The table lists the effective electron mass, minimum direct gap and effective hole mass of 14 crystals of space group I-4m2, calculated with PBE in Quantum ESPRESSO. The mean atomic mass in the table follows from the formula rather than from the calculations.

| crystal | electron mass (mₑ) | minimum direct gap (eV) | mean atomic mass (u) | hole mass (mₑ) |
|---|---|---|---|---|
| ScAl2Ga4InN8 | 0.19 | 1.686 | 37.8 | 0.484 |
| ZrGeO4 | 0.62 | 3.151 | 38.0 | 5.378 |
| Zr2SiSnO8 | 0.74 | 3.397 | 38.1 | 3.443 |
| ZrHfSiGeO8 | 1.60 | 4.734 | 41.5 | 2.817 |
| Al2Ga3P5 | 0.31 | 1.567 | 41.8 | 0.260 |
| Mg5Te2S3 | 0.23 | 2.010 | 47.3 | 0.720 |
| ScTaO4 | 0.51 | 3.096 | 48.3 | 1.907 |
| Al2GaAs2P | 0.12 | 1.302 | 50.8 | 0.211 |
| Hf2SiSnO8 | 0.55 | 3.380 | 52.6 | 3.568 |
| La3Ge2N3O4 | 0.27 | 0.926 | 55.7 | 1.118 |
| AlGa2As3 | 0.04 | 0.633 | 65.2 | 0.104 |
| Ga5As4P | 0.03 | 0.409 | 67.9 | 0.069 |
| AlIn2As2P | 0.04 | 0.429 | 72.9 | 0.087 |
| Zn5Te3Se2 | 0.08 | 0.894 | 86.8 | 0.183 |

As a rule, the effective electron mass is larger where the minimum direct gap is larger. The tendency does not hold for ScAl2Ga4InN8 and La3Ge2N3O4. Although ScAl2Ga4InN8 has a larger minimum direct gap (1.686 eV against 0.926 eV), its effective electron mass is smaller than that of La3Ge2N3O4 (0.19 mₑ against 0.27 mₑ). The minimum direct gap ranges from 0.409 eV for Ga5As4P to 4.734 eV for ZrHfSiGeO8.

Calculations of this kind do not show whether all of these crystals can be made, and some of them exist only on paper.